Computed values of mean nearest-neighbour distance, transverse speed of sound, Poisson's ratio and shear modulus: crystals that contain copper

For each of 9 crystals that contain copper, the table gives mean nearest-neighbour distance, transverse speed of sound, Poisson's ratio and shear modulus. The values come from calculations with PET-OMat-S, carried out in UPET.

| crystal | structure | mean nearest-neighbour distance (Å) | transverse speed of sound (km/s) | Poisson's ratio | shear modulus (GPa) |
|---|---|---|---|---|---|
| Al4CuRu | P4/mmm | 2.523 | 3.4 | 0.291 | 50.64 |
| NiCuRu2 | Cm | 2.527 | 2.7 | 0.347 | 75.99 |
| CrCu5 | Cmmm | 2.558 | 2.4 | 0.330 | 49.09 |
| TaCu2Ru | P4/mmm | 2.595 | 2.4 | 0.347 | 68.51 |
| MnCdCu4Sn2S8 | Amm2 | 2.357 | 2.3 | 0.334 | 24.06 |
| TiNbCu | P4/nmm | 2.708 | 2.2 | 0.380 | 35.23 |
| NiCuTeSe | R3m | 2.547 | 1.9 | 0.348 | 28.83 |
| Li3Cu | Cu3Au type | 2.771 | 1.7 | 0.345 | 7.13 |
| NiCu2Ag3Sn2 | Amm2 | 2.738 | 1.6 | 0.377 | 23.98 |

Of all entries, Li3Cu has the largest mean nearest-neighbour distance, 2.771 Å, and MnCdCu4Sn2S8 the smallest mean nearest-neighbour distance, 2.357 Å. Crystals with a higher transverse speed of sound tend to have a smaller mean nearest-neighbour distance. Against the trend, NiCuRu2, although its transverse speed of sound (2.7 km/s) is higher than that of MnCdCu4Sn2S8 (2.3 km/s), has a mean nearest-neighbour distance of 2.527 Å, which is larger than the 2.357 Å of MnCdCu4Sn2S8.